**Calculated density, mean nearest-neighbour distance and minimum direct gap of crystals of space group Cm**

Calculations with SCAN in VASP gave the density, mean nearest-neighbour distance and minimum direct gap of the 14 crystals of space group Cm in this table. Unlike the other columns, the mean atomic mass comes from the formula, not from the calculations.

```
crystal,density (g/cm³),mean nearest-neighbour distance (Å),mean atomic mass (u),minimum direct gap (eV)
Sn4Pb2Se5S,6.50,2.832,110,0.2
Ge3SnTe4,6.27,2.869,106,0.4
AlInO3,5.72,1.888,38,2.7
Ge4SnSe5,5.57,2.668,80,0.2
AlInSe3,5.15,2.513,76,1.4
YSc3AlN5,4.60,2.141,32,1.4
Al3InN4,4.52,1.914,31,2.7
Si6GeSn5,4.15,2.463,70,0.3
GaAl3N4,4.04,1.892,26,4.1
SiGe,3.92,2.377,50,1.2
AlInS3,3.77,2.370,48,2.1
ScAl3N4,3.34,1.907,23,4.4
KPTeH2O3,3.16,1.555,31,3.5
Si9Ge,2.67,2.352,33,1.2
```

The density ranges from 2.67 g/cm³ for Si9Ge to 6.50 g/cm³ for Sn4Pb2Se5S. As a tendency, the mean atomic mass is higher where the density is higher. YSc3AlN5 and SiGe go against it. Although the density of YSc3AlN5 (4.60 g/cm³) is higher than that of SiGe (3.92 g/cm³), its mean atomic mass (32 u) is lower than the 50 u of SiGe. SiGe has the heavier atoms yet is the less dense of the two. The reason is that they take up more room: the volume per atom is 21.322 Å³ for SiGe against 11.589 Å³ for YSc3AlN5. The mean density is 5.74 g/cm³ among the 3 crystals that contain selenium and 4.20 g/cm³ among the rest.